For 11 crystals that contain nitrogen we calculated the densities of states near the Fermi level with LDA, using GPAW 26.7.0, and the results are collected in the following table. We took the crystal structures as relaxed beforehand with PBE+D3(BJ). The mean atomic mass simply follows from each formula and does not come from the calculations.

```
crystal   structure  mean atomic mass (u)  DOS within 0.2 eV of the Fermi level (states/eV per atom)
Ga2B2PN3       Pmm2                 29.26                                                      0.184
Ga2B2PN3       P3m1                 29.26                                                      0.220
In2B2PN3       P3m1                 40.53                                                      0.274
AlBSbN         Pmm2                 43.39                                                      0.240
InPN2          P3m1                 43.45                                                      0.218
AlCuBrN         R3m                 46.11                                                      0.380
SiPbN2F2       Cmmm                 50.22                                                      0.404
MoN          I4/mmm                 54.98                                                      0.473
WMoBr2N2      P-6m2                 77.94                                                      0.681
AlAuBrN         R3m                 79.47                                                      0.450
NbWI2N2          Cm                 93.09                                                      0.333
```

- The density of states near the Fermi level spans from 0.184 states/eV per atom for Ga2B2PN3 (Pmm2) to 0.681 states/eV per atom for WMoBr2N2.
- Crystals with a higher density of states near the Fermi level mostly have a higher mean atomic mass as well.
- MoN and NbWI2N2 go against this. Although MoN has the higher density of states near the Fermi level of the two, 0.473 states/eV per atom against 0.333 states/eV per atom, its mean atomic mass is lower, 54.98 u against 93.09 u.
- In2B2PN3 and InPN2 are another exception: In2B2PN3 has the higher density of states near the Fermi level (0.274 states/eV per atom against 0.218 states/eV per atom), yet its mean atomic mass is lower, at 40.53 u compared with 43.45 u.
- If we split the table, the 3 crystals that contain bromine come to a mean density of states near the Fermi level of 0.504 states/eV per atom, compared with 0.293 states/eV per atom for the others.